For 6 crystals that contain titanium, density and formation energy were calculated with PBE in Quantum ESPRESSO and are tabulated below.

| crystal | structure | density (g/cm³) | formation energy (eV/atom) |
|---|---|---|---|
| BaCaTi2O6 | P4/mmm | 4.974 | -3.0844 |
| Ti5NbC3N3 | P3m1 | 5.634 | -1.2668 |
| TiNiGe | half-Heusler | 6.542 | -0.6880 |
| TiIrO4 | I-4m2 | 6.875 | -1.7158 |
| Ti2V2WC5 | R3m | 7.524 | -0.5508 |
| Ti3CoPd2Ge3 | Amm2 | 7.704 | -0.6381 |

Broadly, a crystal with a higher density also has a higher formation energy. Compared with Ti5NbC3N3, TiIrO4 has a higher density (6.875 g/cm³, 5.634 g/cm³) and still a lower formation energy (-1.7158 eV/atom, -1.2668 eV/atom). With -0.5508 eV/atom, Ti2V2WC5 tops the table in formation energy. At the bottom is BaCaTi2O6, with -3.0844 eV/atom.